### Films with (311) faces and their band gap and ionisation energy

The table contains 7 films with (311) faces. For each crystal it shows the band gap and ionisation energy, calculated with r2SCAN in the unnamed plane-wave code.

| crystal | crystal structure | film | band gap (eV) | ionisation energy (eV) |
|---|---|---|---|---|
| Mg2Si(311) | antifluorite | 11.4 Å | 0.19 | 3.71 |
| Li2O(311) | antifluorite | 5.5 Å | 2.62 | 3.78 |
| Cu2O(311) | Pn-3m | 6.4 Å | 0.75 | 4.79 |
| MoO2(311) | fluorite | 8.9 Å | 0.83 | 4.89 |
| Si(311) | diamond | 9.8 Å, H-capped | 1.52 | 5.14 |
| SrF2(311) | fluorite | 10.6 Å | 6.17 | 7.23 |
| CaF2(311) | fluorite | 11.4 Å | 6.54 | 7.62 |

Among these crystals, the band gap ranges from 0.19 eV for Mg2Si(311) to 6.54 eV for CaF2(311). When the crystals are compared by band gap, those with a larger band gap mostly also have a higher ionisation energy. Li2O(311) and MoO2(311) do not follow this tendency. Li2O(311) has the larger band gap (2.62 eV against 0.83 eV), but its ionisation energy is lower (3.78 eV against 4.89 eV).